Crystals of space group P-4m2 that contain sulfur compared by band gaps

For 13 crystals of space group P-4m2 that contain sulfur, the band gaps were calculated in FLEUR at the LDA level and are listed below. The crystal structures had been relaxed with PBE before these calculations. Mean atomic masses were derived from the formulas, not obtained from the calculations.

| crystal | band gap (eV) | mean atomic mass (u) |
|---|---|---|
| Hg2TeS | 0.000 | 140 |
| Hg2SeS | 0.000 | 128 |
| HgPbS2 | 0.354 | 118 |
| Cd2TeS | 0.205 | 96 |
| CdHgS2 | 0.000 | 94 |
| Cd2SeS | 0.427 | 84 |
| MnHgS2 | 0.000 | 80 |
| Zn2TeS | 0.686 | 73 |
| MgHgS2 | 0.867 | 72 |
| Zn2SeS | 1.228 | 60 |
| Mg2TeS | 1.489 | 52 |
| Zn2SO | 0.397 | 45 |
| Be2TeS | 1.538 | 44 |

Where mean atomic mass is higher, band gap is usually smaller. Compare HgPbS2 with MnHgS2. The mean atomic mass of HgPbS2 is higher (118 u against 80 u), yet its band gap (0.354 eV) is larger than that of MnHgS2 (0.000 eV). Comparing MgHgS2 with Zn2SO gives another exception. The mean atomic mass is higher for MgHgS2 (72 u, compared with 45 u for Zn2SO), yet the band gap of MgHgS2 is larger (0.867 eV, compared with 0.397 eV for Zn2SO). Band gap decreases at every step of the series Zn2SeS 1.228 eV, Cd2SeS 0.427 eV, Hg2SeS 0.000 eV, where a single element moves down its group.